# Table of density and mean nearest-neighbour distance for crystals of two elements

The table lists the density and mean nearest-neighbour distance of 9 crystals of two elements. All values were calculated with PET-MAD-S 1.6 in UPET 0.3.1.

```
crystal,density (g/cm³),mean nearest-neighbour distance (Å)
Ta3Au (Pm-3n),17.361,2.68
PtBi2 (P31m),12.772,2.79
Hf3Ge2 (P4/mbm),12.113,2.70
Cu3Pd2 (P4/mmm),10.390,2.55
VRu (CsCl type),9.431,2.59
Ta2S5 (Pbam),4.651,2.29
Si2Ge (I-4m2),3.400,2.38
Si7Sn (I-42m),3.010,2.39
ScB12 (Fm-3m),2.865,1.77
```

As a rule, a higher density goes with a larger mean nearest-neighbour distance in this table. Compare Ta2S5 with Si7Sn. The density is higher for Ta2S5 (4.651 g/cm³ against 3.010 g/cm³). The mean nearest-neighbour distance is smaller for Ta2S5 (2.29 Å against 2.39 Å). This runs against the tendency.